Here we list densities of states near the Fermi level for 13 crystals that contain indium. The calculations used LDA and were run in GPAW. Structure relaxation was done with PBEsol prior to the calculations listed here. The mean atomic mass is given by the formula of each crystal. It is not a result of the calculations.

```
crystal,structure,DOS within 0.2 eV of the Fermi level (states/eV per atom),mean atomic mass (u)
In4AuPd3,P3m1,0.369,122
In3Te3N,P-62m,0.567,106
InAuSeS,P4mm,0.231,106
InPd2Ge,C222,0.493,100
KHf2InSe6,Amm2,0.241,98
GaInSbAs,R3m,0.115,95
In2NiCu2Ag3,Amm2,0.365,92
InBSb2,P3m1,0.249,92
InCu,P3m1,0.368,89
InCuSe2,R3m,0.136,84
In2AsP,R-3m,0.532,84
Nb2InC,P6_3/mmc,0.445,78
Li5In4,P-3m1,0.167,55
```

The density of states near the Fermi level does not follow the mean atomic mass in any clear way in these data. The density of states near the Fermi level is highest for In3Te3N and lowest for GaInSbAs. The values are 0.567 states/eV per atom and 0.115 states/eV per atom.